Results for crystals that contain lutetium: mean nearest-neighbour distance and density

Below are 9 crystals that contain lutetium. Their mean nearest-neighbour distance and density come from PET-MAD-S 1.6 calculations run in UPET 0.3.1. Unlike the other columns, the mean atomic mass comes from the formula, not from the calculations.

```
crystal             mean nearest-neighbour distance (Å)  mean atomic mass (u)  density (g/cm³)
LuZrAu4 (C2/m)                                     2.92                175.68           15.155
Lu3Ru2 (P6_3/m)                                    2.77                145.41           10.932
LuAlNiRe (F-43m)                                   2.73                111.71           11.852
BaNa3LuSe4 (P-43m)                                 2.83                 77.46            3.901
LuNbO4 (C2/m)                                      1.96                 55.31            6.228
Lu2Ti2O7 (Fd-3m)                                   2.01                 50.70            7.423
LuSc2AlN4 (I-4m2)                                  2.15                 43.49            6.480
LuScAs2O8 (I-4m2)                                  1.77                 41.48            5.702
LuYSi2O7 (C2)                                      1.74                 39.28            5.113
```

The mean atomic mass and the density tend to go together. A higher mean atomic mass usually comes with a higher density. One case against the tendency: BaNa3LuSe4 has a mean atomic mass of 77.46 u and LuSc2AlN4 one of 43.49 u, but the density of BaNa3LuSe4 (3.901 g/cm³) is lower than that of LuSc2AlN4 (6.480 g/cm³). Compared with LuSc2AlN4, the crystal BaNa3LuSe4 is less dense despite its heavier atoms. The explanation lies in the volume per atom, 32.98 Å³ for BaNa3LuSe4 and 11.14 Å³ for LuSc2AlN4. Density divides the mean atomic mass by this volume, so the roomier packing gives the lower value. Of the crystals in the table, LuZrAu4 has the highest density, 15.155 g/cm³, and BaNa3LuSe4 the lowest, 3.901 g/cm³.